# Results for maximum atomic spin moment, mean nearest-neighbour distance and degree of spin polarisation near the Fermi level of crystals of two elements

Calculated values of the maximum atomic spin moment, mean nearest-neighbour distance and degree of spin polarisation near the Fermi level are reported here for 17 crystals of two elements. All calculations were carried out in VASP at the LDA level.

| crystal | structure | max. spin moment of an atom (μB) | mean nearest-neighbour distance (Å) | degree of spin polarisation (%) |
|---|---|---|---|---|
| FeRu | Cmmm | 2.274 | 2.4978 | 10 |
| Fe4Ni | Fmmm | 2.039 | 2.3755 | 11 |
| Fe2Si | P-3m1 | 2.359 | 2.3407 | 32 |
| Fe3Ge2 | P-6m2 | 1.768 | 2.3180 | 34 |
| CoRh | Cmmm | 1.622 | 2.4893 | 46 |
| Co2B | I4/mcm | 0.713 | 2.0777 | 46 |
| GdN | rock salt | 6.805 | 2.4438 | 51 |
| CeTe | rock salt | 0.669 | 3.0956 | 69 |
| Ni3Pd | Cu3Au type | 0.658 | 2.5103 | 72 |
| Ni3Au | Pmmm | 0.542 | 2.4305 | 72 |
| CoPd | R-3m | 1.790 | 2.5791 | 73 |
| Ni3Pd | Pmmm | 0.663 | 2.4304 | 75 |
| CoAg | NiAs type | 1.635 | 2.6438 | 75 |
| CoAg | WC type | 1.627 | 2.6413 | 76 |
| Ni3Pd | Pmm2 | 0.668 | 2.4627 | 79 |
| SmBi | rock salt | 5.344 | 3.1792 | 90 |
| DyAs | rock salt | 4.740 | 2.8377 | 97 |

The largest maximum atomic spin moment in the table is found for GdN (6.805 μB), the smallest for Ni3Au (0.542 μB). Across these crystals, the mean nearest-neighbour distance gives no clear indication of the maximum atomic spin moment. A clear difference in maximum atomic spin moment is found between GdN (6.805 μB) and Ni3Au (0.542 μB), despite a nearly identical mean nearest-neighbour distance of 2.4438 Å and 2.4305 Å.